**Crystals that contain lithium: calculated band gaps**

We report the band gaps of 12 crystals that contain lithium, calculated at the HSE06 level with VASP. We used structures previously relaxed at the PBEsol level. Unlike the other columns, the mean atomic mass follows from the composition.

```
crystal,structure,band gap (eV),mean atomic mass (u)
LiAuPbN2,P-4m2,0.0,87.8
BaLiBi,P-6m2,0.9,117.8
BaCaLi2As2,P-3m1,1.2,56.9
LiGaSe2,Ima2,1.3,58.7
Rb3LiGe4,Pnma,1.6,69.2
LiAu3O2,R-3m,2.0,105.0
Li2HfWO6,P4/m,3.5,47.2
NaLiLa2Ti4O12,P1,3.8,34.6
Li2SbPO6,R-3,3.9,26.3
LiNbO3,C2/m,5.2,29.6
LiGaO2,I4_1/amd,5.2,27.2
LiBr,wurtzite,6.2,43.4
```

Among these crystals, LiBr has the largest band gap (6.2 eV) and LiAuPbN2 the smallest (0.0 eV). Crystals with a higher mean atomic mass tend to have a smaller band gap. The trend does not hold for LiAu3O2 and BaCaLi2As2. Although LiAu3O2 has the higher mean atomic mass (105.0 u versus 56.9 u), its band gap of 2.0 eV is larger than the 1.2 eV of BaCaLi2As2. Likewise, LiBr combines a higher mean atomic mass than Li2SbPO6 (43.4 u compared with 26.3 u) with a band gap that is larger (6.2 eV compared with 3.9 eV).